Computed density, mean nearest-neighbour distance and minimum direct gap in crystals that contain lithium

We calculated the density, mean nearest-neighbour distance and minimum direct gap of 7 crystals that contain lithium with PBEsol+U in SIESTA 5.4.2 and give the results in the table. The mean atomic mass is not a calculated result. It follows directly from the formula.

| crystal | structure | density (g/cm³) | mean nearest-neighbour distance (Å) | mean atomic mass (u) | minimum direct gap (eV) |
|---|---|---|---|---|---|
| LiLaV2O7 | I-4m2 | 4.633 | 1.909 | 33 | 0.981 |
| Li6HgO4 | P4_2/nmc | 4.533 | 1.957 | 28 | 1.932 |
| Li2TiMoO6 | R-3 | 4.176 | 1.936 | 25 | 1.972 |
| Li2HfMoO6 | R-3 | 5.950 | 1.949 | 38 | 2.263 |
| Li2MoSnO6 | R-3 | 5.038 | 1.943 | 32 | 2.476 |
| Li6CdO4 | P4_2/nmc | 3.287 | 1.958 | 20 | 2.745 |
| Li6ZnO4 | P4_2/nmc | 2.845 | 1.933 | 16 | 3.612 |

The minimum direct gaps do not follow the mean nearest-neighbour distances in any clear way in these data. The mean nearest-neighbour distance ranges from 1.909 Å for LiLaV2O7 up to 1.958 Å for Li6CdO4. For Li6ZnO4 1.933 Å, Li6CdO4 1.958 Å, Li6HgO4 1.957 Å, where one element moves down its group, the mean nearest-neighbour distance does not follow a single direction.